Calculated effective hole mass and band gap for crystals that contain bismuth

Calculations with r2SCAN+rVV10, performed in VASP 6.6.1, provide the effective hole mass and band gap of the 8 crystals that contain bismuth tabulated below. Prior to these calculations, the structures had been relaxed with PBE. The mean atomic mass in the table is not a calculated result but follows directly from the chemical formula.

| crystal | structure | hole mass (mₑ) | band gap (eV) | mean atomic mass (u) |
|---|---|---|---|---|
| AgBiP2Se6 | P2_1 | 2.52 | 2.0 | 85.26 |
| Cs3KAg2BiSb | Pm | 1.91 | 1.2 | 123.04 |
| Bi3AsO7 | P-1 | 1.68 | 2.4 | 73.99 |
| KSn2BiO6 | Amm2 | 1.61 | 1.5 | 58.15 |
| Cs4Ag2BiSb | Amm2 | 1.54 | 1.2 | 134.76 |
| K4Ag2BiSb | Amm2 | 1.34 | 1.3 | 87.86 |
| TaPb2BiO6 | Amm2 | 0.69 | 2.0 | 90.03 |
| Zr2Rh2BiSb | R3m | 0.37 | 1.2 | 119.83 |

As a rule, though not without exceptions, a higher mean atomic mass is accompanied by a smaller band gap. The trend does not hold for all pairs. The mean atomic mass of AgBiP2Se6 is higher than that of KSn2BiO6 (85.26 u against 58.15 u), but its band gap is larger (2.0 eV against 1.5 eV). Separating out the 4 crystals that contain antimony gives a mean band gap of 1.2 eV for this subset and 2.0 eV for the others.